**Crystals of space group R3m: effective electron mass and band gap**

Calculations with PBEsol in CP2K give the effective electron mass and band gap of the 7 crystals of space group R3m listed in the table below. Unlike the other columns, the mean atomic mass is not calculated but follows from the formula alone. Calculations of this kind do not show whether all of these crystals can be made, and some of them exist only on paper.

| crystal | electron mass (mₑ) | mean atomic mass (u) | band gap (eV) |
|---|---|---|---|
| Al2Ga2InAs5 | 0.04 | 68.28 | 0.30 |
| MgMnSeS | 0.61 | 47.57 | 0.33 |
| Si3Sn2C5 | 0.29 | 38.17 | 0.66 |
| CdAl2O4 | 0.30 | 32.91 | 2.17 |
| NaNbO3 | 0.66 | 32.78 | 2.19 |
| Si4SnC5 | 0.33 | 29.11 | 0.63 |
| ScZnAlO4 | 0.30 | 28.76 | 2.42 |

On the whole, the mean atomic mass is lower where the band gap is larger. This is a tendency, not a strict law. The tendency does not hold for CdAl2O4 and Si4SnC5. Here the crystal with the larger band gap, CdAl2O4 (2.17 eV against 0.63 eV), has the higher mean atomic mass: 32.91 u against 29.11 u. The largest band gap in the table belongs to ScZnAlO4 (2.42 eV), the smallest to Al2Ga2InAs5 (0.30 eV). If we separate the 3 crystals that contain oxygen from the rest, the mean band gap is 2.26 eV in the first group and 0.48 eV in the second.